This entry covers 8 crystals of space group C2/m. Their mean nearest-neighbour distance and minimum direct gap were calculated with PBEsol, using VASP 6.6.1.

```
crystal    mean nearest-neighbour distance (Å)  minimum direct gap (eV)
CdSbS2Br                                  2.59                     1.57
MgZn7O8                                   2.12                     1.18
Sr2TaInO6                                 2.10                     3.97
LiAgF2                                    2.02                     3.10
LaNbO4                                    1.99                     3.64
ThTi2O6                                   1.94                     3.24
TaAlN2O                                   1.91                     1.42
VInO4                                     1.77                     3.02
```

The mean nearest-neighbour distance ranges from 1.77 Å for VInO4 to 2.59 Å for CdSbS2Br. No clear link between minimum direct gap and mean nearest-neighbour distance appears here. Not every crystal here is known to be makeable. Some of them exist only as calculations.